### Computed elastic constant C44, elastic constant C13, density and bulk modulus of crystals that contain chromium

Calculations with SevenNet-l3i5, performed in SevenNet 0.13.0, yield the elastic constant C44, elastic constant C13, density and bulk modulus of the 7 crystals that contain chromium listed below.

```json
[
  {"crystal": "CrW3B8 (P3m1)", "C44 (GPa)": 112.4, "C13 (GPa)": 230.7, "density (g/cm³)": 10.612, "bulk modulus (GPa)": 322.59},
  {"crystal": "Hf2CrN3 (P-3m1)", "C44 (GPa)": 119.7, "C13 (GPa)": 220.3, "density (g/cm³)": 11.722, "bulk modulus (GPa)": 307.80},
  {"crystal": "HfCrN2 (P-6)", "C44 (GPa)": 49.4, "C13 (GPa)": 139.2, "density (g/cm³)": 9.711, "bulk modulus (GPa)": 207.37},
  {"crystal": "Ti3Cr3Al2C4 (P-3m1)", "C44 (GPa)": 70.9, "C13 (GPa)": 128.2, "density (g/cm³)": 4.771, "bulk modulus (GPa)": 185.19},
  {"crystal": "NbCrSi3C5 (P3m1)", "C44 (GPa)": 47.8, "C13 (GPa)": 117.0, "density (g/cm³)": 4.243, "bulk modulus (GPa)": 178.46},
  {"crystal": "CrFeCu2Sb2 (P4mm)", "C44 (GPa)": 10.6, "C13 (GPa)": 79.3, "density (g/cm³)": 8.123, "bulk modulus (GPa)": 98.32},
  {"crystal": "CrW3O12 (P4/mmm)", "C44 (GPa)": 45.7, "C13 (GPa)": 24.4, "density (g/cm³)": 5.857, "bulk modulus (GPa)": 158.93}
]
```

A higher elastic constant C13 goes, as a rule, with a higher density. A counterexample is provided by Ti3Cr3Al2C4 and CrFeCu2Sb2. The elastic constant C13 is 128.2 GPa for Ti3Cr3Al2C4 and 79.3 GPa for CrFeCu2Sb2, so that of Ti3Cr3Al2C4 is higher. The density is 4.771 g/cm³ for Ti3Cr3Al2C4 and 8.123 g/cm³ for CrFeCu2Sb2, so that of Ti3Cr3Al2C4 is lower. Of all crystals listed, Hf2CrN3 has the highest density (11.722 g/cm³) and NbCrSi3C5 the lowest (4.243 g/cm³).